Below are 8 films that contain nitrogen. For each, electron affinity, minimum direct gap and ionisation energy were computed with BLYP in SIESTA. The structures were relaxed beforehand with PBE.

| crystal | crystal structure | film | electron affinity (eV) | minimum direct gap (eV) | ionisation energy (eV) |
|---|---|---|---|---|---|
| CaZrPN(11-20) | R3m | 5.3 Å | 2.15 | 1.2 | 3.313 |
| YScInN3(11-20) | P3m1 | 10.1 Å | 2.21 | 1.0 | 3.210 |
| ScAl2N3(10-10) | P-3m1 | 9.1 Å | 2.38 | 1.5 | 3.703 |
| YSc4N5(010) | Immm | 9.2 Å | 2.66 | 0.2 | 2.862 |
| B4AsPN2(11-20) | R3m | 5.9 Å | 3.73 | 1.0 | 4.696 |
| AlGaIn2N4(010) | Cm | 5.0 Å | 4.25 | 0.7 | 4.944 |
| In2PN(110) | – | 8 Å, N at the surface | 4.29 | 0.2 | 4.503 |
| ZnGeN2(11-20) | R3m | 6.4 Å | 4.58 | 0.8 | 5.351 |

- No crystal in the table exceeds ZnGeN2(11-20) in electron affinity, at 4.58 eV. None falls below CaZrPN(11-20), at 2.15 eV.
- Sort the rows by ionisation energy, and the electron affinity mostly rises along with it.
- One exception is CaZrPN(11-20). Its ionisation energy is higher than that of YSc4N5(010), 3.313 eV against 2.862 eV. Yet its electron affinity is smaller, 2.15 eV against 2.66 eV.